**Computed longitudinal speed of sound, heat capacity at 300 K and lattice thermal conductivity at 300 K for a set of crystals of three elements**

The table below lists the longitudinal speed of sound, heat capacity at 300 K and lattice thermal conductivity at 300 K of 15 crystals of three elements. All values were calculated with PET-OMAD-S in UPET 0.3.1.

| crystal | structure | longitudinal speed of sound (km/s) | isobaric heat capacity at 300 K (J/(K·mol of atoms)) | lattice thermal conductivity at 300 K (W/(m K)) |
|---|---|---|---|---|
| AlB3N4 | P-43m | 13.29 | 11 | 134 |
| ScAlN2 | P3m1 | 8.57 | 17 | 73 |
| GaInN2 | R3m | 6.03 | 19 | 64 |
| Al2GaP3 | P3m1 | 6.87 | 21 | 43 |
| In4As3P | P-43m | 4.12 | 24 | 24 |
| Zn4Se3S | P-43m | 4.50 | 24 | 16 |
| AlIn2As3 | I-4m2 | 4.31 | 23 | 13 |
| In2SbP | P-4m2 | 3.92 | 24 | 12 |
| InAlN2 | R-3m | 7.43 | 20 | 11 |
| ZnCdO2 | P3m1 | 4.91 | 21 | 4 |
| RbTlO2 | R-3m | 3.82 | 23 | 4 |
| NaInS2 | R-3m | 4.64 | 24 | 3 |
| GaAgTe2 | I-42d | 3.40 | 24 | 2 |
| KLaS2 | R-3m | 4.19 | 24 | 2 |
| Ba2PCl | R-3m | 3.48 | 25 | 2 |

Among the crystals, 4 contain nitrogen. Their mean lattice thermal conductivity at 300 K is 70 W/(m K), compared with 11 W/(m K) for the remaining ones. The heat capacity at 300 K mostly runs against the lattice thermal conductivity at 300 K, so that a higher lattice thermal conductivity at 300 K tends to come with a lower heat capacity at 300 K. This does not hold for In4As3P and ZnCdO2. Although In4As3P has the higher lattice thermal conductivity at 300 K of the two (24 W/(m K) against 4 W/(m K)), its heat capacity at 300 K is higher, at 24 J/(K·mol of atoms) against 21 J/(K·mol of atoms). A further exception concerns Zn4Se3S and RbTlO2. Zn4Se3S has the higher lattice thermal conductivity at 300 K of the two (16 W/(m K) against 4 W/(m K)), yet its heat capacity at 300 K of 24 J/(K·mol of atoms) is higher than the 23 J/(K·mol of atoms) of RbTlO2.